We use SIESTA with PBEsol to calculate the density of states near the Fermi level and mean nearest-neighbour distance of 9 films with (001) faces that contain titanium. The table shows the results.

```
crystal          crystal structure                     film  DOS within 0.2 eV of the Fermi level (states/eV per atom)  mean nearest-neighbour distance (Å)
Ti3CN2(001)                 I4/mmm                    6.4 Å                                                      0.327                                2.073
Ti3Al2Ga(001)                    –  14 Å, Al at the surface                                                      1.086                                2.750
Ti2Ru2SiC(001)                   –    7 Å, C at the surface                                                      0.668                                2.182
Ti2PtRu2Si(001)                  –   7 Å, Pt at the surface                                                      0.764                                2.454
Ti(001)                        fcc                   12.2 Å                                                      2.045                                2.800
TiSi(001)                     Pnma                    9.9 Å                                                      0.837                                2.456
Ti3AlGaSn(001)                   –  14 Å, Sn at the surface                                                      0.863                                2.751
TiRuSi(001)                      –   7 Å, Si at the surface                                                      0.996                                2.414
TiNiSi2(001)                  Pmmn                   14.5 Å                                                      0.590                                2.362
```

Ti(001) has the highest density of states near the Fermi level in the table (2.045 states/eV per atom), and Ti3CN2(001) has the lowest density of states near the Fermi level (0.327 states/eV per atom). The mean nearest-neighbour distance and the density of states near the Fermi level mostly rise together: a larger mean nearest-neighbour distance usually comes with a higher density of states near the Fermi level. The trend breaks for TiSi(001) and TiRuSi(001). Although the mean nearest-neighbour distance of TiSi(001) is larger (2.456 Å, compared with 2.414 Å for TiRuSi(001)), the density of states near the Fermi level of TiSi(001) is lower (0.837 states/eV per atom, compared with 0.996 states/eV per atom).